### Crystals that contain aluminium: band gaps

For 10 crystals that contain aluminium we list here the band gaps, which were obtained from calculations with HSEsol, carried out in VASP. All structures had first been relaxed with HSE06, and the present calculations were carried out on these relaxed structures. Unlike the other columns, the mean atomic mass requires no calculation of this kind, since it is fixed by the formula alone.

| crystal | structure | mean atomic mass (u) | band gap (eV) |
|---|---|---|---|
| AlN | wurtzite | 20 | 5.575 |
| Sr2NbAlO6 | Fm-3m | 39 | 4.535 |
| Sr2VAlO6 | Fm-3m | 35 | 2.569 |
| YScAlInN4 | P2/m | 41 | 2.515 |
| AlCuTe2 | I-42d | 86 | 2.126 |
| Al4GaAsP4 | Cm | 38 | 2.079 |
| AlGa2Ag3S6 | P31c | 57 | 1.997 |
| AlAgTe2 | I-42d | 98 | 1.975 |
| AlGaCu2Te4 | I-4 | 92 | 1.562 |
| AlGaCu2Te4 | Pc | 92 | 1.441 |

A tendency can be seen between the two properties, in that a higher mean atomic mass usually comes with a smaller band gap. A departure from this tendency is seen for YScAlInN4 and Al4GaAsP4. Of the two, YScAlInN4 has the higher mean atomic mass, 41 u compared with 38 u, whereas its band gap, 2.515 eV, is larger than the 2.079 eV of Al4GaAsP4. A mean band gap of 1.770 eV is found for the 4 crystals that contain gallium, and of 3.216 eV for the rest. Of the crystals listed, AlN has the largest band gap, 5.575 eV, and AlGaCu2Te4 (Pc) the smallest, at 1.441 eV.